Listed below are formation energy and shear modulus of 13 crystals that contain cobalt. Every value was calculated with PET-OMat-S using UPET 0.3.1.

| crystal | formation energy (eV/atom) | shear modulus (GPa) |
|---|---|---|
| TiAl5Co (P4/mmm) | -0.4374 | 70.0 |
| CoCuAu2Pd2 (Pm) | 0.0510 | 42.3 |
| Al3CoCuRu (Amm2) | -0.5219 | 69.3 |
| Co2PtSi6 (Immm) | -0.4579 | 46.9 |
| Co2Ni2Pt (R-3m) | 0.0397 | 101.1 |
| Li6CoPb2 (P-62m) | -0.0133 | 14.1 |
| Co2As (Pnma) | -0.1302 | 44.5 |
| Cr5Co (Cmmm) | 0.0876 | 100.2 |
| Mn2CoNiSi2 (P-3m1) | -0.4430 | 79.1 |
| Co3Ni2Ru (P3m1) | 0.0871 | 97.1 |
| HfCoNi (P-4m2) | -0.4249 | 72.0 |
| ScTaFeCo (P4mm) | -0.2532 | 70.0 |
| Co2NiPtSi2Ge2 (P4mm) | -0.2932 | 56.0 |

With 101.1 GPa, Co2Ni2Pt has the highest shear modulus in the table, while Li6CoPb2 has the lowest, 14.1 GPa. No clear link between the shear modulus and the formation energy can be seen here. Al3CoCuRu and ScTaFeCo have nearly the same shear modulus, 69.3 GPa and 70.0 GPa, yet clearly different values of formation energy: -0.5219 eV/atom and -0.2532 eV/atom. For the 5 crystals that contain nickel, the mean shear modulus comes to 81.1 GPa. The other crystals give a mean of 57.2 GPa.